Listed are 18 crystals that contain boron with their volume per atom and effective electron mass, as calculated with PBE in Quantum ESPRESSO. The mean atomic mass column follows directly from each formula and was not calculated.

```
crystal       structure  volume per atom (Å³)  electron mass (mₑ)  mean atomic mass (u)
InBN2               R3m                10.771               0.158                    38
Al2In2BN5           R3m                11.800               0.174                    36
AuBS2             I-42d                16.232               0.211                    68
AlBAs2            P-4m2                18.551               0.213                    47
GaB3As4           P-43m                16.226               0.261                    50
BAs         zinc blende                13.987               0.295                    43
BAs            wurtzite                13.976               0.317                    43
GaBP2              P3m1                16.000               0.324                    36
Ca2HgB2O6          R-3m                12.755               0.342                    36
BP                 R-3m                11.799               0.350                    21
ZrAlAg2BO6          R3m                13.421               0.358                    40
AlB3N4               Cm                 7.128               0.489                    14
ScAl2BN4             Pm                10.328               0.490                    21
Li2ZrAlBO6          R3m                13.304               0.567                    22
AgBF4              Cmcm                14.630               0.662                    32
AlBO3              R-3c                 8.170               0.854                    17
BaLiB3S6             Cc                23.295               1.566                    34
BaTiAlBO6            R3                13.357               2.070                    32
```

Crystals with a larger effective electron mass mostly have a lower mean atomic mass. BaTiAlBO6 departs from this. Its effective electron mass is larger than that of AlB3N4 (2.070 mₑ against 0.489 mₑ), yet its mean atomic mass is higher (32 u against 14 u).